# A table of minimum direct gaps for crystals that contain aluminium

We calculated the minimum direct gaps for 14 crystals that contain aluminium, using PBEsol+D3(BJ) in Quantum ESPRESSO 7.5, and collected the results in the table that follows. Before any of this, the structures had been relaxed with a different method, PBE. We didn't calculate the mean atomic mass. You can read it off the chemical formula.

\begin{tabular}{lrrr}
\hline
crystal & structure & mean atomic mass (u) & minimum direct gap (eV) \\
\hline
AlGa2Sb3 & Imm2 & 88.6 & 0.15 \\
AlGa2As3 & I-4m2 & 65.2 & 0.56 \\
AlGa2As3 & Imm2 & 65.2 & 0.61 \\
Al2CdTe4 & spinel & 96.7 & 0.69 \\
GaAl3As4 & P-43m & 56.3 & 1.05 \\
Al2CdSe4 & spinel & 68.9 & 1.19 \\
AlIn3O6 & R3 & 46.7 & 1.59 \\
Al2AsP & Cm & 40.0 & 1.63 \\
AlGa2P3 & Imm2 & 43.2 & 1.88 \\
Al5AsP4 & R3m & 33.4 & 2.19 \\
AlGa2N3 & Imm2 & 34.7 & 2.23 \\
Al2CdS4 & spinel & 42.1 & 2.34 \\
MgAlInO4 & R3m & 32.9 & 2.61 \\
Al2O3 & R-3c & 20.4 & 5.76 \\
\hline
\end{tabular}

Looking across the table, a higher mean atomic mass tends to come with a smaller minimum direct gap. Compare Al2CdTe4 with AlGa2As3 (I-4m2). The mean atomic mass is higher for Al2CdTe4 (96.7 u against 65.2 u), but the minimum direct gap of Al2CdTe4 is larger (0.69 eV against 0.56 eV). We see the same kind of exception again with Al2CdS4 and Al5AsP4. Here Al2CdS4 has the higher mean atomic mass, 42.1 u against 33.4 u for Al5AsP4, so you might expect its minimum direct gap to follow, but the minimum direct gap of Al2CdS4 is larger, at 2.34 eV compared with 2.19 eV.